# Band gaps of crystals that contain gallium

Listed below are the band gaps of 11 crystals that contain gallium. The values were calculated with the unnamed plane-wave code at the HSE06 level. The crystal structures were not relaxed in these calculations but taken from a prior relaxation with r2SCAN. The values of the mean atomic mass are derived from the composition alone and are not results of the calculations.

\begin{tabular}{lrr}
\hline
crystal & band gap (eV) & mean atomic mass (u) \\
\hline
Sc2Al2Ga2InN7 (Imm2) & 2.5 & 35.44 \\
AlGa3P4 (Amm2) & 2.3 & 45.01 \\
GaInO3 (R-3c) & 3.1 & 46.51 \\
Y3Ga2InN6 (Cm) & 2.3 & 50.42 \\
AlGaCo2 (P4/mmm) & 0.0 & 53.64 \\
GaIn3N4 (P6\_3mc) & 1.1 & 58.78 \\
Ga3InAs2P2 (P3m1) & 0.9 & 66.97 \\
Ga2InAs2P (P3m1) & 0.8 & 72.51 \\
AlGa2InSb4 (P3m1) & 0.6 & 96.04 \\
Ga2CuAgTe3Se (P1) & 1.2 & 96.58 \\
AlGaBi2 (P3m1) & 0.0 & 128.67 \\
\hline
\end{tabular}

As a general tendency, crystals whose band gap is larger have a lower mean atomic mass. One counterexample is found in Ga2CuAgTe3Se, whose band gap is larger than that of AlGaCo2 (1.2 eV against 0.0 eV) while its mean atomic mass is higher (96.58 u against 53.64 u).